Table of Poisson's ratio and bulk modulus for crystals that contain arsenic

Here we compare 8 crystals that contain arsenic. We calculate their Poisson's ratio and bulk modulus with PBE+D3(BJ), using CP2K 2026.2. The mean atomic mass does not come from the calculations. It follows from the formula.

```
crystal           Poisson's ratio  mean atomic mass (u)  bulk modulus (GPa)
Al3SbAs2 (I-4m2)           0.2678                  58.8                65.1
AlAs (Pa-3)                0.2443                  51.0                71.4
CdSnAs2 (R-3m)             0.3131                  95.2                69.4
CdSnAs2 (I-42d)            0.3115                  95.2                52.3
AlAs (wurtzite)            0.2676                  51.0                72.3
Cd2AsCl (P3m1)             0.4022                  83.8                30.8
Al3AsP2 (P3m1)             0.2617                  36.3                82.0
Sn4As3P (Pm-3m)            0.2657                  91.3                72.2
```

Al3AsP2 has the highest bulk modulus in the table, 82.0 GPa, and Cd2AsCl has the lowest bulk modulus, 30.8 GPa. Where the bulk modulus is higher, the Poisson's ratio tends to be lower.

The tendency fails for AlAs (wurtzite) against AlAs (Pa-3): the bulk modulus of AlAs (wurtzite) is higher (72.3 GPa versus 71.4 GPa), and still its Poisson's ratio is higher (0.2676 versus 0.2443). The 3 crystals that contain cadmium have a mean bulk modulus of 50.8 GPa, while the others average 72.6 GPa.